Ionisation energy and surface energy for a set of films that contain gallium

I calculated the ionisation energy and surface energy of 11 films that contain gallium with PBE in VASP, and the results are in the table below.

```
crystal,crystal structure,film,ionisation energy (eV),surface energy (J/m²)
GaAlP2(100),P-4m2,5.8 Å,5.6,0.9
ScAl2Ga3N6(10-10),P31m,4.9 Å,5.7,1.9
Ga2SbAs(11-20),R3m,8.5 Å,4.7,0.4
Al2GaIn2Sb5(11-20),R3m,9.0 Å,4.7,0.4
GaIn2Sb2As(010),Cm,6.7 Å,4.7,0.4
AlGa2P3(100),Cmc2_1,17.5 Å,5.4,0.6
AlGa4P5(100),I-4,17.4 Å,4.6,1.1
Al2Ga3Sb3As2(11-20),R3m,6.4 Å,4.9,0.5
GaP(10-10),wurtzite,6.7 Å,5.3,0.6
GaSb(001),Pa-3,7.5 Å,4.4,0.3
Ga2InBiAs2(11-20),P3m1,8.6 Å,4.5,0.3
```

The lowest ionisation energy belongs to GaSb(001), at 4.4 eV. The highest belongs to ScAl2Ga3N6(10-10), at 5.7 eV. Looking down the columns, the crystals with the higher ionisation energy usually also have the higher surface energy.

Al2Ga3Sb3As2(11-20) and AlGa4P5(100) go against this. The ionisation energy of Al2Ga3Sb3As2(11-20) is higher (4.9 eV against 4.6 eV), but its surface energy is lower than that of AlGa4P5(100) (0.5 J/m² against 1.1 J/m²). For the 5 crystals that contain antimony, the average ionisation energy is 4.7 eV. For all the others it is 5.2 eV.